In the table below are the Fermi velocity and density of states near the Fermi level of 12 crystals of space group P4/mmm that contain nickel. These values were not taken from elsewhere but calculated by us with LDA in Quantum ESPRESSO. The geometries entering these calculations come from an earlier relaxation with PBEsol. The column for mean atomic mass is derived from the formulas alone and required no calculation.

```json
[
  {"crystal": "Co2NiPt", "mean Fermi velocity (×10⁵ m/s)": 3.3, "DOS within 0.2 eV of the Fermi level (states/eV per atom)": 1.077, "mean atomic mass (u)": 93},
  {"crystal": "FeNi", "mean Fermi velocity (×10⁵ m/s)": 4.4, "DOS within 0.2 eV of the Fermi level (states/eV per atom)": 0.670, "mean atomic mass (u)": 57},
  {"crystal": "NiPtRu2", "mean Fermi velocity (×10⁵ m/s)": 3.0, "DOS within 0.2 eV of the Fermi level (states/eV per atom)": 1.633, "mean atomic mass (u)": 114},
  {"crystal": "Al2NiRu", "mean Fermi velocity (×10⁵ m/s)": 5.4, "DOS within 0.2 eV of the Fermi level (states/eV per atom)": 0.343, "mean atomic mass (u)": 53},
  {"crystal": "NiIr", "mean Fermi velocity (×10⁵ m/s)": 4.0, "DOS within 0.2 eV of the Fermi level (states/eV per atom)": 1.208, "mean atomic mass (u)": 125},
  {"crystal": "NiCu2Ru", "mean Fermi velocity (×10⁵ m/s)": 2.1, "DOS within 0.2 eV of the Fermi level (states/eV per atom)": 1.440, "mean atomic mass (u)": 72},
  {"crystal": "BeNiPt2", "mean Fermi velocity (×10⁵ m/s)": 3.6, "DOS within 0.2 eV of the Fermi level (states/eV per atom)": 0.870, "mean atomic mass (u)": 114},
  {"crystal": "Al2CoNi", "mean Fermi velocity (×10⁵ m/s)": 3.8, "DOS within 0.2 eV of the Fermi level (states/eV per atom)": 0.569, "mean atomic mass (u)": 43},
  {"crystal": "Fe2NiPt", "mean Fermi velocity (×10⁵ m/s)": 4.0, "DOS within 0.2 eV of the Fermi level (states/eV per atom)": 0.709, "mean atomic mass (u)": 91},
  {"crystal": "Mn2NiPt", "mean Fermi velocity (×10⁵ m/s)": 3.3, "DOS within 0.2 eV of the Fermi level (states/eV per atom)": 0.935, "mean atomic mass (u)": 91},
  {"crystal": "NiPt2Ru", "mean Fermi velocity (×10⁵ m/s)": 3.0, "DOS within 0.2 eV of the Fermi level (states/eV per atom)": 1.532, "mean atomic mass (u)": 137},
  {"crystal": "CoNi", "mean Fermi velocity (×10⁵ m/s)": 3.4, "DOS within 0.2 eV of the Fermi level (states/eV per atom)": 1.121, "mean atomic mass (u)": 59}
]
```

There is a general tendency for the density of states near the Fermi level to be lower where the Fermi velocity is higher, even if not every crystal follows it. This tendency does not hold everywhere. NiIr has a higher Fermi velocity than Mn2NiPt (4.0 ×10⁵ m/s against 3.3 ×10⁵ m/s), yet its density of states near the Fermi level of 1.208 states/eV per atom is higher than the 0.935 states/eV per atom of Mn2NiPt. Among these crystals, NiPtRu2 has the highest density of states near the Fermi level, at 1.633 states/eV per atom, while Al2NiRu has the lowest, at 0.343 states/eV per atom.